Computed change in volume per atom, substitution energy and distance to the site's neighbours for point defects in crystals that contain nickel

We report the calculated change in volume per atom, substitution energy and distance to the site's neighbours of 8 point defects in crystals that contain nickel. All values come from PET-MAD-S 1.6 runs in UPET.

```
crystal     crystal structure                      defect  change in volume (%)  substitution energy (eV)  mean distance to neighbours (Å)
CaAl2Ni3               P6/mmm  Zr-doped, cell of 36 atoms                 −1.51                    −0.341                             3.08
Hf6NiSb2                P-62m  Ge-doped, cell of 27 atoms                 −1.26                    −0.086                             2.89
Al3NiCuPt                 R3m  Zn-doped, cell of 24 atoms                 −0.10                     0.710                             2.70
NiPt3Si4                   Pm  Ge-doped, cell of 32 atoms                  0.56                     0.519                             2.52
Hf2Ni2Si3                Cmcm  Ge-doped, cell of 28 atoms                  0.65                     0.529                             2.36
Ni3IrSi4                   Pm  As-doped, cell of 32 atoms                  0.85                     0.607                             2.50
Ti2AlNi2Sb                R3m  Zr-doped, cell of 24 atoms                  1.59                    −0.230                             2.79
HfNi2Si2               I4/mmm  In-doped, cell of 25 atoms                  3.53                     2.422                             2.46
```

The substitution energy spans from −0.341 eV for Zr-doped CaAl2Ni3 to 2.422 eV for In-doped HfNi2Si2. Crystals with a higher substitution energy tend to have a smaller distance to the site's neighbours. The trend does not hold for Zn-doped Al3NiCuPt and Ge-doped Hf2Ni2Si3. Although the substitution energy of Zn-doped Al3NiCuPt is higher (0.710 eV versus 0.529 eV), its distance to the site's neighbours, 2.70 Å, is larger than that of Ge-doped Hf2Ni2Si3, 2.36 Å. All defects are neutral, and their energies refer to atoms exchanged with the pure elements.